# Ionisation energy, minimum direct gap and electron affinity for a set of films that contain magnesium

Calculated values of ionisation energy, minimum direct gap and electron affinity are reported here for 12 films that contain magnesium. All calculations used r2SCAN as implemented in VASP. All structures were first relaxed with PBEsol and then used as input.

```
crystal,crystal structure,film,ionisation energy (eV),minimum direct gap (eV),electron affinity (eV)
Mg2SeS(11-20),R-3m,3.8 Å,5.589,2.4,3.16
MgSnO2(010),P2_1/m,3.5 Å,4.900,2.2,2.74
Mg3P2(11-20),P-3m1,8.3 Å,4.505,1.4,3.11
MgF2(001),rutile,4.6 Å,7.955,6.6,1.44
MgS2(11-20),R-3m,3.9 Å,5.858,2.3,3.74
MgGeO3(0001),R-3,13.8 Å,6.125,4.6,1.59
MgZn2Cd2Te5(010),Imm2,6.7 Å,5.364,2.0,3.55
MgZnHg3Te5(100),Imm2,4.5 Å,5.379,1.8,3.57
MgSiN2(11-20),R3m,9.2 Å,4.853,2.0,2.88
Mg3TeSeS(11-20),P3m1,4.2 Å,6.426,3.7,2.89
MgHg2Te2S(100),Imm2,8.9 Å,5.490,0.9,4.60
KMgBi(100),–,"7 Å, K at the surface",3.726,0.7,3.01
```

The minimum direct gap ranges from 0.7 eV for KMgBi(100) to 6.6 eV for MgF2(001). The data show a tendency for minimum direct gap to increase with ionisation energy: entries with a higher ionisation energy mostly have a larger minimum direct gap. Compared with MgSiN2(11-20), MgHg2Te2S(100) has a higher ionisation energy (5.490 eV against 4.853 eV) but a smaller minimum direct gap (0.9 eV against 2.0 eV), contrary to the tendency.